Computed band gaps of crystals of space group Cm that contain phosphorus

Using GPAW 26.7.0 with HSE06@PBE, we calculated the band gaps of 6 crystals of space group Cm that contain phosphorus, and the results are collected in the table. Geometries come from an earlier relaxation with PBEsol. Values of mean atomic mass follow from the formula alone.

```
crystal	mean atomic mass (u)	band gap (eV)
Al5BP6	27.6	1.94
Ga5BP6	45.4	1.87
Al4Ga2As5P	54.4	1.82
Al3In2P4N	44.8	1.38
In5BP6	64.2	1.26
In7As3P4	82.3	0.85
```

Al5BP6 has the largest band gap in the table, at 1.94 eV, and In7As3P4 the smallest, at 0.85 eV. Across the table, mean atomic mass mostly falls as band gap increases, so a larger band gap tends to mean a lower mean atomic mass. Consider Ga5BP6 and Al3In2P4N. Although the band gap of Ga5BP6 is larger (1.87 eV against 1.38 eV), its mean atomic mass is higher: 45.4 u against 44.8 u. Crystals that contain indium, 3 in all, reach a mean band gap of 1.16 eV. The remaining ones come to 1.88 eV. Along the series Al5BP6 1.94 eV, Ga5BP6 1.87 eV, In5BP6 1.26 eV, only one element changes, moving down its group, and the band gap falls at each step.